Calculated mean nearest-neighbour distance, density and density of states near the Fermi level of 13 crystals of space group P3m1. Method vdW-DF-cx, program SIESTA. Mean atomic mass follows from the formula, not from the calculations.

| crystal | mean nearest-neighbour distance (Å) | density (g/cm³) | DOS within 0.2 eV of the Fermi level (states/eV per atom) | mean atomic mass (u) |
|---|---|---|---|---|
| NaLiNbO2 | 2.125 | 4.04 | 0.35 | 31.0 |
| Si4GeC | 2.194 | 3.09 | 0.11 | 32.8 |
| TiNbC | 2.144 | 6.36 | 0.94 | 50.9 |
| Li2SnPbS5 | 2.610 | 4.53 | 0.34 | 55.6 |
| TiNbSi | 2.550 | 5.51 | 0.75 | 56.3 |
| TiNbGe | 2.748 | 6.85 | 0.76 | 71.1 |
| NbMoSnSe6 | 2.640 | 6.34 | 0.44 | 86.8 |
| SnTeS | 2.777 | 5.72 | 0.34 | 92.8 |
| NbMo2Te4Se2 | 2.699 | 7.11 | 0.52 | 105.9 |
| Pb2PH | 2.589 | 7.86 | 0.28 | 111.6 |
| NiPb2TeSe2 | 2.778 | 8.50 | 0.54 | 126.4 |
| TaWGe | 2.662 | 14.04 | 0.54 | 145.8 |
| In2Au3SnBi3 | 2.914 | 10.79 | 0.41 | 174.0 |

In2Au3SnBi3 tops the table in mean nearest-neighbour distance with 2.914 Å, and NaLiNbO2 comes last with 2.125 Å. Mean atomic mass and mean nearest-neighbour distance tend to rise together in this table. Against the trend, Pb2PH has a higher mean atomic mass than TiNbGe, 111.6 u against 71.1 u, while its mean nearest-neighbour distance of 2.589 Å is smaller than the 2.748 Å of TiNbGe. Going down the group in TiNbC 2.144 Å, TiNbSi 2.550 Å, TiNbGe 2.748 Å, mean nearest-neighbour distance rises at every step.